## Table of change in volume per atom, distance to the site's neighbours and density of states near the Fermi level for point defects in crystals that contain carbon

The change in volume per atom, distance to the site's neighbours and density of states near the Fermi level listed here for 11 point defects in crystals that contain carbon are calculated values (r2SCAN, the unnamed code).

```
crystal   crystal structure                      defect  change in volume (%)  mean distance to neighbours (Å)  DOS within 0.4 eV of the Fermi level (states/eV per atom)
Si6GeC                  R3m   P-doped, cell of 32 atoms                 -0.22                           2.0640                                                        0.1
Si9GeC4                  Cm   P-doped, cell of 28 atoms                 -0.70                           1.8625                                                        0.1
GePb3C2                P3m1                     5.56% B                 -0.14                           2.3729                                                        0.2
WSiC2                  P3m1                    8.33% Sc                  0.99                           2.1531                                                        0.3
Ta6C2N                 P312   B-doped, cell of 27 atoms                  0.69                           2.2050                                                        0.3
Nb2CN                    Pm                       25% B                  1.03                           2.2691                                                        0.3
Ti2CN                  Pmmn                    12.5% Pb                  7.86                           2.3079                                                        0.4
Ti6CN5                 C2/m  Se-doped, cell of 24 atoms                  6.45                           2.3917                                                        0.4
Nb2Si3C5               Imm2                       10% B                  1.64                           2.0883                                                        0.4
TaVC2                  R-3m  Zr-doped, cell of 28 atoms                  1.08                           2.2506                                                        0.4
Zr6CN3                   R3  Cl-doped, cell of 40 atoms                  2.08                           2.4900                                                        0.5
```

Ti2CN with 12.5% Pb has the largest change in volume per atom in the table (7.86 %), and P-doped Si9GeC4 has the smallest change in volume per atom (-0.70 %). A larger change in volume per atom generally goes with a higher density of states near the Fermi level here, though not in every case. An exception: Ti2CN with 12.5% Pb has a larger change in volume per atom than Cl-doped Zr6CN3 (7.86 % against 2.08 %), yet its density of states near the Fermi level is lower (0.4 states/eV per atom against 0.5 states/eV per atom). The 5 crystals that contain nitrogen have a mean change in volume per atom of 3.62 %, the others one of 0.44 %.